# Table of crystals that contain zirconium with density of states near the Fermi level, mean nearest-neighbour distance and formation energy

Each row of the table is one of 13 crystals that contain zirconium. The columns give the density of states near the Fermi level, mean nearest-neighbour distance and formation energy. These are results of PBE calculations in GPAW.

| crystal | structure | DOS within 0.2 eV of the Fermi level (states/eV per atom) | mean nearest-neighbour distance (Å) | formation energy (eV/atom) |
|---|---|---|---|---|
| ZrTaNbN3 | Imm2 | 0.379 | 2.21 | -1.22 |
| ZrHfC2 | R-3m | 0.148 | 2.34 | -0.96 |
| SrZrNi4Si4 | P4mm | 0.604 | 2.44 | -0.65 |
| LaZrGa2Pb2 | Amm2 | 0.642 | 2.94 | -0.33 |
| ZrTiMo2Si4 | Pmm2 | 0.558 | 2.59 | -0.34 |
| ZrTi3Si4 | Pm | 0.319 | 2.52 | -0.79 |
| ZrHf3N4 | Pm-3m | 0.322 | 2.28 | -1.70 |
| BaZrSb6 | C2/m | 0.302 | 2.97 | -0.34 |
| ZrTi2Cd2Sn2 | Fmmm | 0.793 | 2.87 | -0.17 |
| ZrHfTa2Si4 | Pmm2 | 0.455 | 2.73 | -0.33 |
| ZrHfZn2 | P4mm | 0.678 | 2.82 | -0.16 |
| ZrTaSi2 | R-3m | 0.584 | 2.61 | -0.40 |
| ZrZnP | P-62m | 0.574 | 2.55 | -0.64 |

The largest mean nearest-neighbour distance in the table belongs to BaZrSb6, at 2.97 Å. The smallest belongs to ZrTaNbN3, at 2.21 Å. The mean nearest-neighbour distance and the formation energy tend to rise together. There may be exceptions. An exception is BaZrSb6. Its mean nearest-neighbour distance of 2.97 Å is larger than the 2.82 Å of ZrHfZn2. Its formation energy of -0.34 eV/atom is lower than the -0.16 eV/atom of ZrHfZn2.